The maximum atomic spin moments of 12 crystals of three elements were computed with r2SCAN in VASP. The table collects the results. The crystal structures had been relaxed beforehand with PBE+U. The mean atomic mass is not a calculated result. It follows from the formula.

| crystal | mean atomic mass (u) | max. spin moment of an atom (μB) |
|---|---|---|
| NaV7O12 (R-3) | 29 | 2.4 |
| Mn3P2O10 (P2_1/c) | 26 | 3.8 |
| Fe4As2O9 (P2_1/c) | 34 | 4.1 |
| Sr5Cr5O14 (P-3m1) | 38 | 2.7 |
| Mn3Zn5O8 (Cm) | 39 | 4.4 |
| V2CuO5 (Cmcm) | 31 | 0.7 |
| VSbO3 (Cc) | 44 | 1.9 |
| Mn4Bi2O9 (Pbam) | 52 | 4.0 |
| BaMnF4 (Cmc2_1) | 45 | 4.6 |
| K4Ni2O5 (P2_1/c) | 32 | 1.7 |
| Na2MnO2 (C2/c) | 27 | 4.4 |
| AlCo3F12 (Im-3m) | 27 | 3.3 |

Across the table, the maximum atomic spin moment does not predict the mean atomic mass in any clear way.